For 14 films with (100) faces I calculated the density of states near the Fermi level and work function with r2SCAN, using VASP, and collected the results in the table below. The crystal structures were relaxed beforehand with PBE, not with the method used for these values.

| crystal | crystal structure | film | DOS within 0.2 eV of the Fermi level (states/eV per atom) | work function (eV) |
|---|---|---|---|---|
| Hf3TiNb2N6(100) | C2/m | 13.4 Å | 0.332 | 2.40 |
| Ti4NbN5(100) | I4/m | 10.2 Å | 0.412 | 2.90 |
| Nb2CN(100) | Imm2 | 4.5 Å | 0.720 | 3.94 |
| AlCoCu(100) | I4mm | 4.3 Å | 1.075 | 4.13 |
| YNi2Si2(100) | I4/mmm | 6.0 Å | 0.630 | 4.25 |
| Fe2Ni2Pd(100) | – | 7 Å, Pd at the surface | 0.796 | 4.37 |
| InNi2Bi(100) | Pmn2_1 | 6.1 Å | 0.726 | 4.43 |
| TiNiSi2(100) | Pmn2_1 | 5.7 Å | 0.689 | 4.48 |
| CuAg2Sn(100) | Pmn2_1 | 7.1 Å | 0.308 | 4.49 |
| CoNiSi(100) | Pmn2_1 | 3.7 Å | 1.355 | 4.73 |
| Fe2As(100) | P4/nmm | 3.7 Å | 0.750 | 4.73 |
| CoNiIrSi6(100) | I4mm | 7.7 Å | 0.298 | 4.89 |
| CoSbS(100) | Pmn2_1 | 9.1 Å | 0.569 | 4.92 |
| AuPd(100) | P4/nmm | 8.6 Å | 0.910 | 4.99 |

In this set, CoNiSi(100) has the highest density of states near the Fermi level, 1.355 states/eV per atom, and CoNiIrSi6(100) the lowest, 0.298 states/eV per atom. Density of states near the Fermi level and work function don't seem to be connected in any obvious way here. Averaged over the 3 crystals that contain titanium, the density of states near the Fermi level comes to 0.478 states/eV per atom, compared with 0.740 states/eV per atom for the remaining ones.